Here we turn to 17 crystals of space group Cm that contain oxygen. Their band gaps, as listed in the table, come from calculations with HSE06 performed in VASP. The structures used here are those obtained from a preceding relaxation with PBEsol. Only the mean atomic mass is independent of the calculations. It is obtained from the formula of each crystal.

```
crystal,mean atomic mass (u),band gap (eV)
Cs4LiV2AgO8,54.77,4.676
Ba3SrSn2O8,61.79,4.424
Y2HfSiO7,45.13,6.365
NbVO5,31.98,3.162
Ba3TiAl2O8,45.84,3.888
TaVP2O10,32.42,3.082
TaNb2VO10,41.26,2.265
Mg2HfGeO6,39.57,4.791
Y2VInO7,41.42,4.694
ZrTiO4,33.85,4.718
Sc2InBiO6,50.97,3.469
NaLaZrHfO6,52.76,5.531
Ta3VO10,53.84,2.047
ScAl2InO6,30.97,5.185
Sc2FeBiO6,45.07,3.174
AlGa3O6,33.21,4.632
Ba3HfAl2O8,55.17,4.305
```

Across these crystals, band gap and mean atomic mass appear to vary independently of one another. Within this set, Y2HfSiO7 shows the largest band gap and Ta3VO10 the smallest. The crystals Cs4LiV2AgO8 and Ta3VO10 have nearly the same mean atomic mass (54.77 u and 53.84 u), yet they differ clearly in band gap, with 4.676 eV and 2.047 eV.